Calculations with PBEsol in VASP were carried out for 13 crystals that contain potassium. The table lists the resulting net spin moment per atom, density and formation energy.

| crystal | structure | net moment per atom (μB) | density (g/cm³) | formation energy (eV/atom) |
|---|---|---|---|---|
| KHf2TiO6 | Amm2 | 0.100 | 6.64 | -2.973 |
| RbKVF6 | F-43m | 0.111 | 2.64 | -2.886 |
| KZr2FeO6 | P4/mmm | 0.500 | 4.61 | -2.226 |
| KLiMn2O4 | Pmm2 | 1.000 | 3.77 | -1.705 |
| K3MoCl6 | Fm-3m | 0.300 | 2.38 | -1.516 |
| K2CuCl4 | P4/mmm | 0.143 | 2.35 | -1.385 |
| RbKCr2O3 | R-3m | 0.959 | 2.78 | -1.195 |
| KMnSe2 | R3m | 1.000 | 4.47 | -0.679 |
| KCoSe2 | C2/c | 0.000 | 4.45 | -0.571 |
| KErH2 | P-3m1 | 0.646 | 4.36 | -0.226 |
| KEuAg5Pd5 | Cmm2 | 0.558 | 9.10 | -0.159 |
| CsKMnH6 | F-43m | 0.333 | 2.50 | -0.103 |
| KFe2BiAs | I4mm | 0.711 | 6.77 | -0.086 |

The net spin moment per atom and the density appeared unrelated for this set. Of all entries, KEuAg5Pd5 had the highest density (9.10 g/cm³) and K2CuCl4 the lowest (2.35 g/cm³).